Below are 14 crystals that contain indium with their elastic constant C13, volume per atom, elastic constant C11 and Debye temperature. All values are calculated: PET-OMAD-S, run in UPET.

```
crystal	structure	C13 (GPa)	volume per atom (Å³)	C11 (GPa)	elastic Debye temperature (K)
In3AsPN	P3m1	47.65	22.751	109	260.25
In4AsP3	P-4m2	49.44	26.089	109	273.95
Sr2Zn4InTl	R-3m	29.41	22.097	63	177.90
In3Pd2	P-3m1	67.10	19.628	144	244.88
AlIn6Sb7	R3m	25.93	33.794	74	202.08
Al2InSb3	P3m1	24.89	30.840	84	241.70
GaInS2	P4/mmm	50.13	19.934	96	255.16
YSc2In2N5	R3m	90.42	12.319	340	568.04
YScInN3	I4mm	118.86	12.737	319	575.22
AlIn4Sb4As	R-3m	49.41	25.547	81	188.75
Al2Ga3InN6	R3	89.00	11.673	318	607.84
MgIn2GeN4	I-4	114.36	13.523	191	463.82
In4SbP3	I-42m	44.63	27.404	81	256.80
Al3InN4	I4/mmm	161.00	9.534	356	825.57
```

Of all entries, Al3InN4 has the highest elastic constant C13 (161.00 GPa) and Al2InSb3 the lowest (24.89 GPa). A higher elastic constant C11 tends to go with a higher elastic constant C13, though not in every case. Compare Al2InSb3 and Sr2Zn4InTl. The elastic constant C11 of Al2InSb3 is higher (84 GPa against 63 GPa), but its elastic constant C13, 24.89 GPa, is lower than that of Sr2Zn4InTl, 29.41 GPa. I split the table: 6 crystals contain nitrogen, with a mean elastic constant C13 of 103.55 GPa. The rest have a mean of 42.62 GPa.